## A table of densities of states near the Fermi level for crystals that contain sulfur

We calculated the densities of states near the Fermi level for 11 crystals that contain sulfur, using MS2 in GPAW, and collected the results in the table that follows. The starting point is a set of structures relaxed with PBEsol, a different method from the one behind these results. The mean atomic mass isn't a result of the calculations. It follows directly from the formula.

| crystal | structure | DOS within 0.2 eV of the Fermi level (states/eV per atom) | mean atomic mass (u) |
|---|---|---|---|
| In2TeS | R-3m | 0.478 | 97 |
| AuSbS2 | R-3m | 0.278 | 96 |
| Ga2TeS | R-3m | 0.419 | 75 |
| Rb4WS4 | P-43m | 1.026 | 73 |
| InCuSeS | P3m1 | 0.154 | 72 |
| Cu2AuAsS4 | P-42m | 0.328 | 66 |
| MoS | NiAs type | 0.964 | 64 |
| CuSbS2 | R-3m | 0.142 | 62 |
| Ti2S | CdI2 type | 0.414 | 43 |
| TiS | NiAs type | 0.499 | 40 |
| LiNiSO | R3m | 0.616 | 28 |

- Of all the crystals here, the density of states near the Fermi level is highest for Rb4WS4 (1.026 states/eV per atom) and lowest for CuSbS2 (0.142 states/eV per atom).
- Knowing the density of states near the Fermi level of a crystal here doesn't tell you much about its mean atomic mass, since the two aren't related in any obvious way.
- The 3 crystals that contain copper have a mean density of states near the Fermi level of 0.208 states/eV per atom, while the others average 0.587 states/eV per atom.
- The density of states near the Fermi level of Ga2TeS is 0.419 states/eV per atom and that of Ti2S is 0.414 states/eV per atom, about the same. Their mean atomic masses, though, come out quite different: 75 u and 43 u.